The surface energy and mean nearest-neighbour distance of films with (10-10) faces that contain tin

This table contains 11 films with (10-10) faces that contain tin together with their surface energy and mean nearest-neighbour distance. None of the values were taken from elsewhere, since I calculated all of them with PET-OMat-S in UPET 0.3.1.

```
crystal             crystal structure    film  surface energy (J/m²)  mean nearest-neighbour distance (Å)
Ni3Sn(10-10)                 P6_3/mmc   4.5 Å                  1.277                               2.4367
CoPdSn2(10-10)                  P-3m1   6.8 Å                  0.942                               2.5706
PtSn(10-10)                 NiAs type  10.7 Å                  0.771                               2.7362
ZnNiSn2(10-10)                  P-3m1   7.2 Å                  0.721                               2.5481
NiAuSn2(10-10)                  P-3m1  10.8 Å                  0.715                               2.6124
CuSn(10-10)                 NiAs type   3.6 Å                  0.649                               2.5808
CoCu2Au3Sn6(10-10)              P-3m1   7.2 Å                  0.614                               2.6379
PdPt2Sn6(10-10)                 P-3m1   7.9 Å                  0.603                               2.7494
AuPdSn2(10-10)                  P-3m1  10.8 Å                  0.546                               2.7505
Na2LiSn(10-10)               P6_3/mmc  13.0 Å                  0.494                               2.9688
GaSn(10-10)                 NiAs type  15.3 Å                  0.459                               2.8394
```

Of all the crystals in the table, Ni3Sn(10-10) has the highest surface energy (1.277 J/m²) and GaSn(10-10) the lowest (0.459 J/m²). The surface energy and the mean nearest-neighbour distance mostly move in opposite directions: when the surface energy is higher, the mean nearest-neighbour distance is usually smaller.

I noticed at least one case that does not fit. With 0.771 J/m², the surface energy of PtSn(10-10) is higher than the 0.649 J/m² of CuSn(10-10), but the mean nearest-neighbour distance of PtSn(10-10) is larger, at 2.7362 Å against 2.5808 Å. If I only take the 3 crystals that contain nickel, the mean surface energy is 0.904 J/m². The other crystals give a mean of 0.635 J/m².